**Films that contain potassium compared by surface energy and band gap**

For 9 films that contain potassium, the surface energy and band gap were calculated with PBE, using GPAW. The results are collected in the table that follows.

| crystal | crystal structure | film | surface energy (J/m²) | band gap (eV) |
|---|---|---|---|---|
| RbKH2(11-20) | R-3m | 8.3 Å | 0.260 | 2.38 |
| K2PbPCl(100) | Cmmm | 13.1 Å | 0.017 | 0.00 |
| KIn4(100) | I4/mmm | 7.4 Å | 0.405 | 0.00 |
| K4ZnP2(11-20) | R-3m | 5.7 Å | 0.238 | 0.54 |
| K2PdCl6(111) | Fm-3m | 23.0 Å | 0.061 | 1.21 |
| KNaSe(001) | Pnma | 8.8 Å | 0.296 | 1.77 |
| K2IBr(110) | P4/mmm | 8.9 Å | 0.124 | 3.25 |
| K2BrCl(110) | P4/mmm | 9.8 Å | 0.105 | 4.58 |
| Rb2KScH6(110) | Fm-3m | 13.0 Å | 0.257 | 2.72 |

Knowing the surface energy of one of these crystals says little about its band gap.